**On the volume per atom and density of crystals of space group P4/mmm**

Calculated values of the volume per atom and density are given below for 11 crystals of space group P4/mmm. They were obtained with PET-MAD-S 1.6, using UPET 0.3.1. Unlike the other quantities, the mean atomic mass follows from the formula and is not a calculated result.

```
crystal     volume per atom (Å³)  density (g/cm³)  mean atomic mass (u)
AuPt                        16.5           19.753                 196.0
CdPt                        17.1           14.963                 153.7
CuW                         13.8           14.936                 123.7
RhRu                        13.6           12.485                 102.0
InAs                        23.9            6.597                  94.9
Cs2AuSbCl6                  32.0            4.143                  79.7
NaSn                        25.7            4.575                  70.8
ZrNbPb2O6                   13.8            8.350                  69.5
AlAg                        16.4            6.840                  67.4
Sc6GaBiC2                   18.3            5.192                  57.2
NaAs                        20.0            4.062                  49.0
```

Among the crystals listed, Cs2AuSbCl6 has the largest volume per atom, at 32.0 Å³, whereas the smallest volume per atom, 13.6 Å³, belongs to RhRu. As a rule, though not without exceptions, the crystals with the larger volumes per atom are those with the lower densities. An exception is provided by AuPt and RhRu. The volume per atom is larger for AuPt, at 16.5 Å³ compared with 13.6 Å³, yet the density of AuPt is higher, at 19.753 g/cm³ compared with 12.485 g/cm³. That AuPt is denser than RhRu, although its atoms occupy more volume, is due to the greater mass of its atoms. On average they weigh 196.0 u, as against 102.0 u in RhRu. The comparison of AuPt with AlAg is instructive. With a volume per atom of 16.5 Å³ and 16.4 Å³, respectively, the two are almost alike in this respect, but their densities of 19.753 g/cm³ and 6.840 g/cm³ are clearly distinct.